A comparison of density and transverse speed of sound among crystals of space group P-42_1m

The density and transverse speed of sound shown below for 6 crystals of space group P-42_1m were calculated with r2SCAN, with every run done in VASP.

```
crystal,density (g/cm³),transverse speed of sound (km/s)
RuWO4,8.9,3.45
HfSnO4,8.1,3.57
MgSb2O6,5.8,3.93
HfGeO4,8.0,3.93
GeSnO4,6.6,4.25
SnSiO4,5.9,4.90
```

At the two ends of the density range stand RuWO4, at the top with 8.9 g/cm³, and MgSb2O6, at the bottom with 5.8 g/cm³. Crystals with a higher density tend to have a lower transverse speed of sound, though not without exceptions. The rule does not hold for every pair. Although GeSnO4 has the higher density (6.6 g/cm³, compared with 5.8 g/cm³ for MgSb2O6), its transverse speed of sound of 4.25 km/s is higher than the 3.93 km/s of MgSb2O6.